The table below lists defect formation energy and maximum gap near the Fermi level for 8 point defects in crystals that contain tellurium. These are calculated values, obtained with PBE using GPAW.

| crystal | crystal structure | defect | defect formation energy (eV) | max. gap near the Fermi level (eV) |
|---|---|---|---|---|
| ZnGa2Te4 | I-4 | Ga-on-Zn antisite, cell of 35 atoms | 0.7 | 0.8 |
| Mg4TeSeS2 | P3m1 | Mg vacancy (next to 3 S and 1 Te), cell of 31 atoms | 4.6 | 1.9 |
| Zn4Te2SeS | Amm2 | Te vacancy, cell of 31 atoms | 2.9 | 1.1 |
| Mg2Zn2HgTe5 | R3m | Te vacancy (site 4 of 5), cell of 29 atoms | 2.8 | 0.9 |
| Ge5Te4S | Cm | Te vacancy (site 4 of 4), cell of 29 atoms | 2.2 | 0.3 |
| Sn2TeS3 | Ima2 | S interstitial, cell of 25 atoms | 0.5 | 0.2 |
| TeSe5 | P1 | Se-on-Te antisite, cell of 30 atoms | 0.0 | 0.7 |
| Zn6Te2Se3S | P3m1 | Te vacancy (site 1 of 2), cell of 35 atoms | 2.5 | 0.3 |

In most cases, a crystal whose defect formation energy is higher also has a maximum gap near the Fermi level that is larger. An example that does not fit is the Te vacancy in Zn6Te2Se3S against the Ga-on-Zn antisite in ZnGa2Te4: 2.5 eV against 0.7 eV in defect formation energy, but 0.3 eV against 0.8 eV in maximum gap near the Fermi level, so the maximum gap near the Fermi level of the Te vacancy in Zn6Te2Se3S is smaller. The Mg vacancy in Mg4TeSeS2 has the largest maximum gap near the Fermi level, at 1.9 eV, while the S interstitial in Sn2TeS3 has the smallest, at 0.2 eV.